Data set of crystals that contain rubidium: volume per atom, band gap and maximum zone-centre phonon frequency without LO shift

Each row of the table is one of 11 crystals that contain rubidium, and the columns give its volume per atom, band gap and maximum zone-centre phonon frequency without LO shift. The numbers were calculated in CP2K with PBE.

```
crystal   structure  volume per atom (Å³)  band gap (eV)  max. phonon at Γ, no LO shift (cm⁻¹)
CsRbICl         R3m                48.586          3.779                                   102
RbCl      rock salt                37.821          4.795                                   104
RbLaCl4        R-3m                32.941          4.760                                   236
Rb2TeCl6      Fm-3m                32.766          2.573                                   271
RbCd2AsS      I-4m2                33.494          0.000                                   273
Rb4SnS4       P-43m                36.053          1.756                                   299
RbLuO2         R-3m                16.783          3.276                                   473
RbScCdN2      P-4m2                21.907          0.368                                   500
RbAu3O2       P-3m1                27.082          1.717                                   520
RbCaScN2      P-4m2                24.431          1.167                                   536
RbNbN2         R-3m                14.931          0.809                                   615
```

The maximum zone-centre phonon frequency without LO shift ranges from 102 cm⁻¹ for CsRbICl to 615 cm⁻¹ for RbNbN2. Across the table, a larger volume per atom tends to go with a lower maximum zone-centre phonon frequency without LO shift.

Rb4SnS4 and RbLaCl4 go against this tendency. Rb4SnS4 has the larger volume per atom of the two (36.053 Å³ against 32.941 Å³), yet its maximum zone-centre phonon frequency without LO shift (299 cm⁻¹) is higher than that of RbLaCl4 (236 cm⁻¹). The same happens for RbAu3O2 and RbLuO2. Although RbAu3O2 has a larger volume per atom (27.082 Å³, against 16.783 Å³ for RbLuO2), its maximum zone-centre phonon frequency without LO shift is higher, at 520 cm⁻¹ compared with 473 cm⁻¹.

The band gaps here were computed with PBE, which usually gives smaller values than measurement.